**Crystals of space group R-3m: elastic constant C11, minimum optical phonon frequency and maximum zone-centre phonon frequency without LO shift**

This memo covers 12 crystals of space group R-3m. For each, elastic constant C11, minimum optical phonon frequency and maximum zone-centre phonon frequency without LO shift were calculated with PET-OMAD-S, using UPET.

```
crystal  C11 (GPa)  min. optical phonon at Γ (cm⁻¹)  max. phonon at Γ, no LO shift (cm⁻¹)
CdPbSe2       85.0                             62.8                                   157
AlCuO2       293.4                            142.6                                   747
YInN2        317.3                            120.0                                   547
ScNbC2       423.1                            203.5                                   688
Al3P3N8      622.5                            270.4                                   968
KYO2         197.4                            102.2                                   464
ZrTaGe2      212.2                            120.2                                   252
CaZrBi2       85.5                             88.4                                   179
CsYS2         81.1                             62.5                                   265
CdSnSe2       90.1                             72.0                                   148
InSbTe2       60.4                             63.7                                   128
TaAgP2       121.8                             34.7                                   329
```

Crystals with a higher maximum zone-centre phonon frequency without LO shift mostly have a higher elastic constant C11 as well. CsYS2 and CdSnSe2 do not fit. With 265 cm⁻¹ against 148 cm⁻¹, CsYS2 has the higher maximum zone-centre phonon frequency without LO shift. Its elastic constant C11, 81.1 GPa, is nonetheless lower than that of CdSnSe2, 90.1 GPa.